**Calculated density, minimum direct gap and mean nearest-neighbour distance of crystals of space group Cmmm**

Using PBE in ABINIT 10.8.3, we obtained the density, minimum direct gap and mean nearest-neighbour distance of 9 crystals of space group Cmmm. The table shows them.

| crystal | density (g/cm³) | minimum direct gap (eV) | mean nearest-neighbour distance (Å) |
|---|---|---|---|
| VAlO4 | 4.128 | 0.28 | 1.878 |
| Sc3AlN4 | 4.196 | 0.32 | 2.184 |
| VGaO4 | 5.011 | 0.49 | 1.892 |
| VInO4 | 5.468 | 0.62 | 1.922 |
| NbAlO4 | 4.812 | 1.45 | 1.959 |
| NbGaO4 | 5.569 | 1.60 | 1.992 |
| SnSiO4 | 5.736 | 1.83 | 1.852 |
| HfSiO4 | 7.229 | 1.88 | 1.861 |
| TaBiO4 | 8.660 | 1.95 | 2.052 |

The density is highest for TaBiO4, at 8.660 g/cm³, and lowest for VAlO4, at 4.128 g/cm³. Crystals with a higher density tend to have a larger minimum direct gap.

An exception is VGaO4. Its density of 5.011 g/cm³ is higher than the 4.812 g/cm³ of NbAlO4. Its minimum direct gap of 0.49 eV is smaller than the 1.45 eV of NbAlO4. VInO4 and NbGaO4 have nearly the same density, 5.468 g/cm³ and 5.569 g/cm³. Their minimum direct gaps differ clearly: 0.62 eV and 1.60 eV. Volumes from PBE tend to be slightly too large, so densities come out slightly too low.